# Electron affinity and ionisation energy of single layers that contain selenium: calculated values

We calculated the electron affinity and ionisation energy of 12 single layers that contain selenium with LDA, running GPAW 26.7.0, and the values are set out in the table below. Before these calculations, the structures had been relaxed with a different method, r2SCAN+D3(BJ).

| crystal | electron affinity (eV) | ionisation energy (eV) |
|---|---|---|
| ZrSn3Se8 | 6.0 | 6.1 |
| HfSn2Se5S | 5.8 | 6.0 |
| HfTiSe2S2 | 5.7 | 5.7 |
| GeSnSe4 | 5.6 | 5.8 |
| Zr2TiSe6 | 5.6 | 5.6 |
| GeSn2Se6 | 5.5 | 5.9 |
| ZrHfSe2S2 | 5.4 | 6.0 |
| ZrHf2Se6 | 5.3 | 5.7 |
| ZrHf4Se10 | 5.3 | 5.7 |
| HfSe2 | 5.2 | 5.7 |
| ZrSe3 | 5.0 | 5.4 |
| Sb4Te5Se | 4.4 | 5.0 |

The values of the electron affinity spanned the range between Sb4Te5Se, with 4.4 eV, and ZrSn3Se8, with 6.0 eV. As a tendency, the electron affinity increased along with the ionisation energy across the table. An exception was found in ZrHfSe2S2 and HfTiSe2S2. Although the ionisation energy was higher for ZrHfSe2S2 (6.0 eV) than for HfTiSe2S2 (5.7 eV), the electron affinity of ZrHfSe2S2 was smaller: 5.4 eV against 5.7 eV. ZrHf2Se6 and Zr2TiSe6 also ran against the tendency. ZrHf2Se6 had the higher ionisation energy, 5.7 eV against 5.6 eV, but its electron affinity was smaller, 5.3 eV compared with 5.6 eV. For the 4 crystals that contain tin, the mean electron affinity was 5.7 eV. For the rest of the table it was 5.2 eV.